### The band gaps of selected crystals of space group P-43m, as calculated

For 14 crystals of space group P-43m, we report the band gaps as obtained from calculations with PBE, run in GPAW 26.7.0. The crystal structures used here had already been relaxed with PBEsol before these calculations were run. The mean atomic mass listed here follows from the formula and is therefore independent of the calculations.

```
crystal,mean atomic mass (u),band gap (eV)
W4GeC3,105.50,0.0
NbCu3Se4,74.93,1.3
Al3GaP4,34.32,1.7
Cd4Te3Se,113.93,0.6
Al4Sb3As,68.52,0.8
In4Sb3P,106.94,0.0
Cu4NCl,50.61,1.0
Ga3InAs4,77.96,0.2
Ga4Sb3P,84.39,0.0
VCu3Se4,69.68,0.8
GeSn4C3,72.94,0.0
GaIn3As4,89.23,0.0
GaIn3P4,67.26,0.9
TaCu3S4,62.48,1.9
```

In general, the band gap runs against the mean atomic mass: where the mean atomic mass is higher, the band gap is usually smaller. Set against Ga4Sb3P, Cd4Te3Se breaks the pattern: with 113.93 u its mean atomic mass is higher than the 84.39 u of Ga4Sb3P, but with 0.6 eV its band gap is larger than the 0.0 eV of Ga4Sb3P. Splitting the table into the 4 crystals that contain copper and all others gives mean band gaps of 1.2 eV and 0.4 eV, respectively.

Measured band gaps are usually larger than those calculated with PBE.